Crystals of space group P3m1 that contain arsenic: calculated band gaps

The following table gives calculated values of band gaps for 10 crystals of space group P3m1 that contain arsenic. The calculations were carried out in PySCF 2.15.1 at the PBE level. The geometries entering the calculations had been obtained earlier by relaxation with PBEsol. The column giving the mean atomic mass is determined by the formula of each crystal rather than by the calculations. As a rule, PBE underestimates band gaps compared with measurement.

| crystal | band gap (eV) | mean atomic mass (u) |
|---|---|---|
| Ga3SbAsP | 0.00 | 73 |
| In3SbAsP | 0.00 | 95 |
| In3SbAs2 | 0.00 | 103 |
| Al2AsP | 1.78 | 40 |
| AlIn2Sb2As | 0.00 | 96 |
| AlIn2SbAs2 | 0.00 | 88 |
| AlGa5As6 | 0.57 | 69 |
| Al2GaAs3 | 1.15 | 58 |
| Al3SbAsP | 0.56 | 51 |
| Mg3AsP | 1.10 | 36 |

The mean band gap amounts to 0.09 eV among the 6 crystals that contain antimony and to 1.15 eV among the remaining ones. A general tendency emerges from the data, in that a lower mean atomic mass is usually found in crystals with a larger band gap. An exception to the trend appears when Al2AsP is compared with Mg3AsP. The band gap of Al2AsP, 1.78 eV, is larger than that of Mg3AsP, 1.10 eV, and still its mean atomic mass is higher, 40 u against 36 u.